# Crystals of space group P3m1, with calculated minimum direct gap, formation energy and lattice parameter a

The minimum direct gap, formation energy and lattice parameter a listed here for 7 crystals of space group P3m1 are calculated values. We obtained them with revPBE+D3(BJ) in SIESTA 5.4.2. Not every crystal here is known to be makeable. These calculations cannot show that, and some of the entries exist only on paper.

```
crystal      minimum direct gap (eV)  formation energy (eV/atom)   a (Å)
Ga3InSe4                        0.56                     -0.5485  3.8668
Al8Te2Se3S3                     1.35                     -0.6318  3.7327
Ga3AsP2                         1.39                     -0.3356  3.9140
ZnCd2Te2Se                      0.70                     -0.2620  4.3795
In3AsP2                         0.41                     -0.1237  4.2199
Al3AsP2                         2.52                     -0.4663  3.8882
Ga8Te2Se3S3                     0.41                     -0.5726  3.8005
```

As a rule, the formation energy is higher where the lattice parameter a is larger. This is a tendency, not a strict law. ZnCd2Te2Se and In3AsP2 are an example where the tendency fails: the lattice parameter a of ZnCd2Te2Se is larger (4.3795 Å against 4.2199 Å), and still its formation energy, -0.2620 eV/atom, is lower than the -0.1237 eV/atom found for In3AsP2. The formation energy ranges from -0.6318 eV/atom for Al8Te2Se3S3 to -0.1237 eV/atom for In3AsP2. Moving one element down a group of the periodic table while keeping the rest fixed gives Al3AsP2 -0.4663 eV/atom, Ga3AsP2 -0.3356 eV/atom, In3AsP2 -0.1237 eV/atom. The formation energy grows at every step.